This table contains 7 crystals that contain selenium. Their mean nearest-neighbour distance and bulk modulus were not taken from experiment but calculated with CHGNet 0.3.0+D3(BJ) in the chgnet package.

```
crystal	structure	mean nearest-neighbour distance (Å)	bulk modulus (GPa)
HfSe2	Pa-3	2.68	132.38
Zn2SeS	R3m	2.36	84.85
ZnCdSeS	P3m1	2.41	59.66
Al2SeS	P-3m1	2.38	54.26
Hg2SeS	R3m	2.59	52.78
Mg2SeS	R3m	2.46	44.04
HfSe2	CdI2 type	2.66	30.12
```

Within this set of crystals, the mean nearest-neighbour distance cannot be inferred from the bulk modulus, since no clear connection between the two is present. The largest mean nearest-neighbour distance in the table is found for HfSe2 (Pa-3) (2.68 Å), the smallest for Zn2SeS (2.36 Å).